Calculations with MACE-MPA-0+D3(BJ) in MACE were made for 15 point defects in crystals that contain magnesium, and the outward shift of the neighbours and defect formation energy obtained from them are listed below.

\begin{tabular}{lrrrr}
\hline
crystal & crystal structure & defect & mean outward shift of neighbours (Å) & defect formation energy (eV) \\
\hline
MgTi2CdO6 & R3 & Cd-on-Ti antisite (site 1 of 2), cell of 40 atoms & 0.22 & 8.961 \\
MgZnO2 & P3m1 & Mg vacancy, cell of 35 atoms & 0.23 & 6.981 \\
Mg2SiO4 & spinel & O vacancy, cell of 55 atoms & -0.09 & 6.959 \\
MgZnCdO3 & P3m1 & O vacancy (next to 1 Cd and 3 Mg), cell of 23 atoms & -0.08 & 5.249 \\
Mg3Zn5O8 & Amm2 & O vacancy (site 5 of 5), cell of 31 atoms & -0.21 & 4.843 \\
MgZn3O4 & Pmm2 & O vacancy (next to 1 Mg and 3 Zn), −1\% biaxial strain in the (001) plane, cell of 31 atoms & -0.23 & 4.739 \\
MgZn2O3 & Cmc2\_1 & O vacancy (next to 4 Zn), cell of 23 atoms & -0.24 & 4.407 \\
MgZn4O5 & R3m & O vacancy (site 4 of 5), cell of 29 atoms & -0.24 & 4.316 \\
MgZn2Se3 & P3m1 & Mg vacancy, cell of 23 atoms & -0.21 & 4.059 \\
MgZnSe2 & P3m1 & Zn vacancy (site 3 of 3), cell of 35 atoms & -0.08 & 3.309 \\
Mg2ZnCdTe4 & Pm & Te-on-Mg antisite (site 1 of 2), cell of 32 atoms & 0.11 & 2.977 \\
MgCdTe2 & P3m1 & Mg vacancy, cell of 35 atoms & -0.20 & 2.447 \\
MgO & rock salt & Mg vacancy, cell of 31 atoms & 0.09 & 1.700 \\
MgCuO3 & R-3 & O vacancy, cell of 39 atoms & 0.07 & 0.705 \\
Mg3ZnO4 & Pm-3m & Mg-on-Zn antisite, cell of 32 atoms & -0.03 & -2.894 \\
\hline
\end{tabular}

With a defect formation energy of 6.981 eV for the Mg vacancy in MgZnO2 and 6.959 eV for the O vacancy in Mg2SiO4, the two were almost equal in this respect, yet their outward shift of the neighbours differed clearly, at 0.23 Å against -0.09 Å. Across these crystals, the outward shift of the neighbours did not follow the defect formation energy in any recognisable way.